Calculated densities for crystals that contain tellurium

For 17 crystals that contain tellurium, the densities were calculated with PBEsol using VASP, and the results are collected in the table. Unlike the other columns, the mean atomic mass did not come from the calculations. It followed directly from the formula.

```json
[
  {"crystal": "AuSbTe2 (R3m)", "density (g/cm³)": 9.03, "mean atomic mass (u)": 143.48},
  {"crystal": "GePb4Te5 (R-3m)", "density (g/cm³)": 8.04, "mean atomic mass (u)": 153.94},
  {"crystal": "Ga2Tl2Te3Se (Cmcm)", "density (g/cm³)": 7.35, "mean atomic mass (u)": 126.25},
  {"crystal": "ZnCdTe2 (R-3m)", "density (g/cm³)": 7.24, "mean atomic mass (u)": 108.25},
  {"crystal": "Cu2HgPbTe4 (I-42m)", "density (g/cm³)": 7.16, "mean atomic mass (u)": 130.66},
  {"crystal": "Cd3Hg3Te5Se (Cm)", "density (g/cm³)": 6.85, "mean atomic mass (u)": 138.00},
  {"crystal": "SbTe (rock salt)", "density (g/cm³)": 6.83, "mean atomic mass (u)": 124.68},
  {"crystal": "ScCoTe (P4_2/mmc)", "density (g/cm³)": 6.80, "mean atomic mass (u)": 77.16},
  {"crystal": "Cu2HgSiTe4 (I-4)", "density (g/cm³)": 6.55, "mean atomic mass (u)": 108.27},
  {"crystal": "Te4Se5 (P1)", "density (g/cm³)": 6.04, "mean atomic mass (u)": 100.58},
  {"crystal": "Zn4PbTe2Se3 (R3m)", "density (g/cm³)": 5.93, "mean atomic mass (u)": 96.08},
  {"crystal": "InAgTeSe (Cc)", "density (g/cm³)": 5.93, "mean atomic mass (u)": 107.32},
  {"crystal": "CuSbTe2 (P-4m2)", "density (g/cm³)": 5.71, "mean atomic mass (u)": 110.13},
  {"crystal": "Zn2TeSe (P3m1)", "density (g/cm³)": 5.57, "mean atomic mass (u)": 84.33},
  {"crystal": "LiGaTe2 (R3m)", "density (g/cm³)": 4.75, "mean atomic mass (u)": 82.97},
  {"crystal": "Na6Te5O (P31m)", "density (g/cm³)": 3.61, "mean atomic mass (u)": 65.99},
  {"crystal": "Na6TeC (P-6m2)", "density (g/cm³)": 2.30, "mean atomic mass (u)": 34.69}
]
```

On the whole, the density was higher where the mean atomic mass was higher, although the tendency was not strict. Against this tendency, CuSbTe2 had a higher mean atomic mass than ScCoTe (110.13 u against 77.16 u) but a density that was lower (5.71 g/cm³ against 6.80 g/cm³). CuSbTe2 had heavier atoms than ScCoTe and was still less dense. The reason was the volume per atom, which was 32.002 Å³ for CuSbTe2 and 18.845 Å³ for ScCoTe. Likewise, ZnCdTe2 had a density of 7.24 g/cm³ while SbTe had one of 6.83 g/cm³, which was lower, even though SbTe had the higher mean atomic mass (124.68 u against 108.25 u). Although the atoms of SbTe were heavier, it was the less dense of the two because they took up more room, with a volume per atom of 30.330 Å³ against 24.823 Å³ for ZnCdTe2. Of the crystals in the table, AuSbTe2 had the highest density, at 9.03 g/cm³, and Na6TeC the lowest density, at 2.30 g/cm³.